## Shortest interatomic distances of crystals that contain tin

For 9 crystals that contain tin we calculated the shortest interatomic distances with PBE, running the unnamed code, and the results are summarised below. Unlike the other columns, the mean atomic mass comes straight from the formula rather than from the calculations.

```
crystal         structure  shortest distance (Å)  mean atomic mass (u)
Sn2Pt         cubic Laves                   2.96                144.17
CsSnBr3  cubic perovskite                   2.95                 98.27
SnS             rock salt                   2.92                 75.38
Cs2SnI6             Fm-3m                   2.91                127.33
TlSnCl3  cubic perovskite                   2.79                 85.89
SnS2               rutile                   2.54                 60.94
SnC             rock salt                   2.40                 65.36
SnO2               rutile                   2.09                 50.24
CdSnN2             Pna2_1                   2.08                 64.78
```

On the whole, the mean atomic mass is higher where the shortest interatomic distance is larger. Not every pair fits. CsSnBr3 has a shortest interatomic distance of 2.95 Å and Cs2SnI6 one of 2.91 Å, yet the mean atomic mass of CsSnBr3 (98.27 u) is lower than that of Cs2SnI6 (127.33 u).